The table below collects the calculated work function and maximum atomic spin moment of 8 films that contain sulfur, obtained with r2SCAN in VASP 6.6.1. Before these calculations, the structures were relaxed with another method, PBE.

| crystal | crystal structure | film | work function (eV) | max. spin moment of an atom (μB) |
|---|---|---|---|---|
| KNi2S2(101) | I4/mmm | 3.7 Å | 4.332 | 0.375 |
| CeAsS(100) | P4/nmm | 5.9 Å | 4.151 | 0.665 |
| Ti5Se2S3(11-20) | – | 8 Å, Se at the surface | 3.888 | 1.184 |
| V4GaS8(001) | F-43m | 9.7 Å | 5.069 | 1.562 |
| VNi2S2(10-11) | – | 8 Å, V at the surface | 3.763 | 2.164 |
| CrAgS2(11-20) | R3m | 3.5 Å | 5.129 | 3.108 |
| LiCrSeS(11-20) | R3m | 3.6 Å | 5.037 | 3.141 |
| EuS(001) | rock salt | 8.8 Å | 2.355 | 6.552 |

Here the maximum atomic spin moment and the work function appear to vary independently of each other. With 6.552 μB, EuS(001) has the largest maximum atomic spin moment in the table, and KNi2S2(101) has the smallest, at 0.375 μB.